In the following table, 15 crystals that contain iron are compared by their mean nearest-neighbour distance and density. These values come from calculations with CHGNet 0.3.0 in the chgnet package. It should be said that the mean atomic mass is taken from the formula and not from the calculations.

| crystal | structure | mean nearest-neighbour distance (Å) | density (g/cm³) | mean atomic mass (u) |
|---|---|---|---|---|
| FeB2 | P6/mmm | 1.9051 | 5.88 | 25.8 |
| Na2CrFeF6 | C2/m | 2.1357 | 3.57 | 26.8 |
| Li3Fe3TeO8 | R-3m | 2.0247 | 4.51 | 29.6 |
| Fe2OF3 | Pmn2_1 | 1.9945 | 4.19 | 30.8 |
| SrFeO3 | cubic perovskite | 2.1196 | 5.30 | 38.3 |
| Fe3TeO6 | R3 | 2.0329 | 5.52 | 39.1 |
| Fe2RuBiO6 | R3 | 2.0581 | 7.06 | 51.8 |
| TiFe | CsCl type | 2.5596 | 6.67 | 51.9 |
| MnFe4 | I4/mmm | 2.4403 | 8.60 | 55.7 |
| FeCo3 | Cu3Au type | 2.4959 | 8.78 | 58.2 |
| MnFeBi2O6 | R-3 | 2.0705 | 8.23 | 62.5 |
| FeAs | Pnma | 2.3452 | 8.16 | 65.4 |
| NbFePb2O6 | P4/mmm | 2.1465 | 8.21 | 65.9 |
| FeNiPt2 | Cmmm | 2.6432 | 15.52 | 126.2 |
| FePt3 | P4/mmm | 2.7525 | 18.05 | 160.3 |

As a rough trend, the mean atomic mass is higher for crystals whose mean nearest-neighbour distance is larger. An exception is Na2CrFeF6: its mean nearest-neighbour distance is larger than that of Fe3TeO6 (2.1357 Å against 2.0329 Å), yet its mean atomic mass is lower (26.8 u against 39.1 u). Likewise, TiFe does not follow the pattern when it is compared with NbFePb2O6. With 2.5596 Å for TiFe and 2.1465 Å for NbFePb2O6, TiFe has the larger mean nearest-neighbour distance, but its mean atomic mass is lower (51.9 u against 65.9 u). Among these crystals, the mean nearest-neighbour distance is largest for FePt3 (2.7525 Å) and smallest for FeB2 (1.9051 Å).